# Crystals of space group P-31m compared by densities of states near the Fermi level

For this comparison I took 9 crystals of space group P-31m and calculated their densities of states near the Fermi level with PBEsol, using FLEUR MaX-R8.1. All structures were first relaxed with r2SCAN, and the calculations start from those. Unlike the other values, the mean atomic mass comes straight from the chemical formula.

| crystal | mean atomic mass (u) | DOS within 0.2 eV of the Fermi level (states/eV per atom) |
|---|---|---|
| Ta2N | 125.3 | 0.35 |
| Ta2C | 124.6 | 0.36 |
| SrBi2S6 | 77.5 | 0.39 |
| Nb2C | 65.9 | 0.48 |
| SrBi2Se6 | 108.8 | 0.52 |
| MgW2O6 | 54.2 | 0.71 |
| SrPt2O6 | 63.8 | 1.09 |
| SrPd2O6 | 44.1 | 1.11 |
| Sc6O | 40.8 | 1.54 |

I see a general tendency for the mean atomic mass to be lower when the density of states near the Fermi level is higher. It is a tendency, not a law. SrBi2Se6 and SrBi2S6 break the pattern. With 0.52 states/eV per atom, SrBi2Se6 has the higher density of states near the Fermi level (against 0.39 states/eV per atom for SrBi2S6), while its mean atomic mass of 108.8 u is higher than the 77.5 u of SrBi2S6. Of all the crystals in the table, Sc6O has the highest density of states near the Fermi level, 1.54 states/eV per atom. The lowest density of states near the Fermi level, 0.35 states/eV per atom, belongs to Ta2N.